### Table of maximum gap near the Fermi level, distance to the site's neighbours and change in volume per atom for point defects in crystals that contain phosphorus

Calculations with PBE in VASP give the maximum gap near the Fermi level, distance to the site's neighbours and change in volume per atom of 16 point defects in crystals that contain phosphorus. The table collects the results.

| crystal | crystal structure | defect | max. gap near the Fermi level (eV) | mean distance to neighbours (Å) | change in volume (%) |
|---|---|---|---|---|---|
| GaAlP2 | P3m1 | Cd-doped, cell of 36 atoms | 1.45 | 2.534 | 1.126 |
| Al3AsP2 | Cm | 12.5% S | 1.31 | 2.465 | −0.460 |
| Mg3P2 | Ia-3 | Ge-doped, cell of 40 atoms | 0.85 | 2.683 | 1.040 |
| Li2ZnCdP2 | P-4m2 | 6.25% Pb | 0.78 | 2.753 | 4.512 |
| Al3GaB2P6 | Cm | Sn-doped, cell of 36 atoms | 0.67 | 2.482 | 1.325 |
| AlGa3P4 | Amm2 | N-doped, cell of 32 atoms | 0.91 | 2.077 | −3.245 |
| Na3PSe4 | P-42_1c | Sb-doped, cell of 32 atoms | 0.98 | 2.513 | 2.185 |
| Al5GaP6 | C222 | 10% Si | 1.44 | 2.309 | −1.236 |
| AlInAsP | Pmm2 | 12.5% S, −1.5% biaxial strain in the (001) plane | 0.71 | 2.566 | 0.821 |
| AlGa2P3 | C222 | Si-doped, cell of 24 atoms | 1.29 | 2.298 | −0.883 |
| Al7As5P2 | R3m | 4.76% Ge | 0.89 | 2.519 | 0.538 |
| Al4Sb3P | P-43m | Si-doped, cell of 32 atoms | 0.75 | 2.460 | −1.627 |
| GaInP2 | P3m1 | 11.1% Cd | 0.46 | 2.581 | 0.890 |
| GaIn2P3 | P3m1 | Mg-doped, cell of 24 atoms | 0.52 | 2.513 | −0.783 |
| AlBP2 | Pm | Si-doped, cell of 24 atoms | 0.50 | 2.241 | 0.171 |
| Al3As2P | I-4m2 | Ga-doped, cell of 30 atoms | 1.48 | 2.478 | 0.050 |

The distance to the site's neighbours and the change in volume per atom tend to rise together. Where the distance to the site's neighbours is larger, the change in volume per atom is mostly larger too. Not every pair follows this. AlInAsP with 12.5% S has a distance to the site's neighbours of 2.566 Å, and Sn-doped Al3GaB2P6 one of 2.482 Å. The change in volume per atom of AlInAsP with 12.5% S is smaller, however, at 0.821 % compared with 1.325 %. The mean change in volume per atom is −0.311 % among the 11 crystals that contain aluminium. It is 1.569 % among all other entries.